**Effective electron mass, effective hole mass and band gap for a set of crystals that contain beryllium**

For 15 crystals that contain beryllium, the effective electron mass, effective hole mass and band gap given below were obtained from PBEsol calculations carried out in GPAW 26.7.0. The crystal structures used here had previously been relaxed with r2SCAN. The mean atomic mass is not a result of the calculations but follows directly from the chemical formula.

| crystal | structure | electron mass (mₑ) | mean atomic mass (u) | hole mass (mₑ) | band gap (eV) |
|---|---|---|---|---|---|
| ZnBeHgTe3 | Cm | 0.08 | 109.63 | 0.2 | 0.8 |
| BeCd2SeS2 | P3m1 | 0.13 | 62.82 | 0.3 | 0.8 |
| Mg4BeCdTe6 | Cm | 0.15 | 82.02 | 0.4 | 2.0 |
| BeAg2SnS4 | I-4 | 0.16 | 58.96 | 0.5 | 0.9 |
| Mg3BeTe4 | P-43m | 0.16 | 74.04 | 0.4 | 2.2 |
| Zn2BeSeS2 | P3m1 | 0.18 | 47.14 | 0.4 | 1.9 |
| Zn3BeS4 | P3m1 | 0.20 | 41.67 | 0.5 | 2.5 |
| Mg3Be3Cd2S8 | Cmm2 | 0.24 | 36.33 | 0.6 | 2.7 |
| Be2SiSnP4 | I-4 | 0.32 | 36.09 | 0.3 | 0.9 |
| Na2BeSnS4 | I-4 | 0.35 | 37.74 | 0.6 | 2.3 |
| MgBe3Te4 | P-43m | 0.39 | 70.22 | 0.3 | 2.2 |
| Li2BeSnS4 | I-4 | 0.42 | 33.73 | 0.6 | 2.5 |
| Sc2BeP2S | P-6m2 | 0.61 | 32.16 | 0.4 | 0.3 |
| ZnBe2F6 | C222 | 0.76 | 21.93 | 3.7 | 5.9 |
| MnBe3Se4 | P-43m | 0.94 | 49.73 | 0.7 | 1.4 |

Effective electron mass and mean atomic mass are negatively correlated in this set: crystals whose effective electron mass is larger mostly have a lower mean atomic mass. Compared with Be2SiSnP4, MnBe3Se4 combines a larger effective electron mass (0.94 mₑ versus 0.32 mₑ) with a higher mean atomic mass (49.73 u versus 36.09 u), contrary to the tendency stated above. Among these crystals, MnBe3Se4 has the largest effective electron mass (0.94 mₑ) and ZnBeHgTe3 the smallest effective electron mass (0.08 mₑ).